# Computed values of mean nearest-neighbour distance, band gap and electron affinity for sheets that contain sulfur

The table lists the mean nearest-neighbour distance, band gap and electron affinity of 15 sheets that contain sulfur, calculated with rev-vdW-DF2 in VASP 6.6.1.

```
crystal              form  mean nearest-neighbour distance (Å)  band gap (eV)  electron affinity (eV)
MnBi2S4          2 layers                                 2.67           0.86                   4.886
PbSnS2           2 layers                                 2.66           1.02                   3.032
ZrS2         single layer                                 2.57           1.11                   5.463
HfSnS4           2 layers                                 2.56           0.20                   6.521
Hf2SnS6          2 layers                                 2.53           0.92                   5.773
Al2Ge2S5     single layer                                 2.52           0.15                   5.485
Hf4TiSnS12   single layer                                 2.51           0.46                   6.050
Ga3In3Se4S2  single layer                                 2.50           1.55                   4.572
WSeS         single layer                                 2.45           1.75                   3.803
W2SeS3           4 layers                                 2.43           1.01                   4.029
WMoS4        single layer                                 2.41           1.77                   4.258
ZrS3         single layer                                 2.35           1.09                   5.049
Cu2WS4       single layer                                 2.27           1.60                   4.237
CdSnP2S6     single layer                                 2.20           1.94                   3.966
ZnPS3            2 layers                                 2.15           2.03                   4.172
```

A larger band gap is, for the most part, accompanied by a smaller electron affinity. WMoS4 and PbSnS2 go against this tendency: WMoS4 has the larger band gap of the two (1.77 eV against 1.02 eV), yet its electron affinity, 4.258 eV, is larger than that of PbSnS2, 3.032 eV. With 6.521 eV, HfSnS4 has the largest electron affinity of all, while the electron affinity of PbSnS2, 3.032 eV, is the smallest in the table. Among the crystals, 3 contain hafnium. Their electron affinities average 6.115 eV, those of the others 4.413 eV.